Volume per atom and density calculated for crystals of space group P4/mmm

The values in the table were obtained from PBEsol calculations in SIESTA and cover the volume per atom and density of 10 crystals of space group P4/mmm.

| crystal | volume per atom (Å³) | density (g/cm³) |
|---|---|---|
| Rb2IF | 39.2 | 3.35 |
| Y2SbP | 25.5 | 5.37 |
| AlInSe2 | 23.1 | 5.39 |
| Cs4NiPtH4 | 23.1 | 5.66 |
| Ba2TiSnO6 | 13.4 | 6.64 |
| MnFe5Co4 | 11.0 | 8.62 |
| TiTaC2 | 10.5 | 9.98 |
| TiTaCo6 | 11.3 | 10.69 |
| NiRh | 12.0 | 11.14 |
| MgTiPt2 | 15.2 | 12.60 |

In this set, the density was highest for MgTiPt2, with 12.60 g/cm³, and lowest for Rb2IF, with 3.35 g/cm³. On the whole, the density was lower where the volume per atom was larger, although the tendency was not strict. Comparing MgTiPt2 with MnFe5Co4 went against the tendency: the volume per atom of MgTiPt2 was larger (15.2 Å³ against 11.0 Å³), yet its density was higher (12.60 g/cm³ against 8.62 g/cm³). MgTiPt2 took up more volume per atom than MnFe5Co4 and was still denser. The reason was the mean atomic mass, which was 115.6 u for MgTiPt2 and 57.0 u for MnFe5Co4.